## Table of density of states near the Fermi level and mean nearest-neighbour distance for sheets that contain tellurium

The following table gives density of states near the Fermi level and mean nearest-neighbour distance for 8 sheets that contain tellurium. Each value is a calculated one. The method is PBE+D3(BJ), and the program is GPAW.

| crystal | form | DOS within 0.2 eV of the Fermi level (states/eV per atom) | mean nearest-neighbour distance (Å) |
|---|---|---|---|
| Cu2TeS | single layer | 0.512 | 2.381 |
| PtTeS | single layer | 1.175 | 2.532 |
| VTeSe | 3 layers | 0.560 | 2.545 |
| NbTeSe | parallel, Se over Te | 1.035 | 2.658 |
| Tl2GePbTe2 | turned 180°, Te over Tl | 0.099 | 2.814 |
| ZrTe2 | 3 layers | 0.325 | 2.884 |
| SrZrTe6 | 2 layers | 0.357 | 3.065 |
| LaLuTe6 | single layer | 0.233 | 3.108 |

There is an inverse trend between the mean nearest-neighbour distance and the density of states near the Fermi level. Crystals with a larger mean nearest-neighbour distance mostly show a lower density of states near the Fermi level. An exception is NbTeSe. Its mean nearest-neighbour distance of 2.658 Å is larger than the 2.381 Å of Cu2TeS. Its density of states near the Fermi level of 1.035 states/eV per atom is higher than the 0.512 states/eV per atom of Cu2TeS. SrZrTe6 likewise goes against the tendency when set beside Tl2GePbTe2. Its mean nearest-neighbour distance of 3.065 Å exceeds the 2.814 Å of Tl2GePbTe2. However, the density of states near the Fermi level of SrZrTe6 is higher: 0.357 states/eV per atom, against 0.099 states/eV per atom for Tl2GePbTe2. With 2.532 Å and 2.545 Å, PtTeS and VTeSe hardly differ in mean nearest-neighbour distance. In density of states near the Fermi level they clearly do, with 1.175 states/eV per atom and 0.560 states/eV per atom. Of all crystals here, PtTeS has the highest density of states near the Fermi level, with 1.175 states/eV per atom. At the other end is Tl2GePbTe2, with 0.099 states/eV per atom.